**Results for elemental crystals: density and volume per atom**

The following table covers 17 elemental crystals. It shows their calculated density and volume per atom, obtained with RPBE+D4 in VASP.

| crystal | density (g/cm³) | volume per atom (Å³) |
|---|---|---|
| Mg (hcp) | 1.7 | 23.25 |
| B (Pmmn) | 2.3 | 7.82 |
| Si (P6/mmm) | 3.3 | 14.02 |
| Ti (fcc) | 4.6 | 17.30 |
| Se (P3_121) | 5.7 | 22.90 |
| I (I4/mmm) | 6.0 | 35.14 |
| La (hcp) | 6.2 | 37.33 |
| As (R-3m) | 6.2 | 20.02 |
| Zr (hcp) | 6.5 | 23.38 |
| Sb (Pm-3m) | 7.2 | 28.20 |
| Zn (fcc) | 7.5 | 14.48 |
| Ni (bcc) | 9.2 | 10.61 |
| Co (P-3m1) | 9.3 | 10.52 |
| Mo (bcc) | 10.4 | 15.37 |
| Ag (fcc) | 10.6 | 16.85 |
| Ta (bcc) | 16.6 | 18.15 |
| Ir (hcp) | 22.7 | 14.06 |

Of all the crystals here, Ir has the highest density, with 22.7 g/cm³. The lowest density is found for Mg, with 1.7 g/cm³. The density and the volume per atom show no clear relation in this table. We can compute density directly. Take the mean atomic mass in u, divide it by the volume per atom in Å³, and multiply by 1.6605. The result is in g/cm³.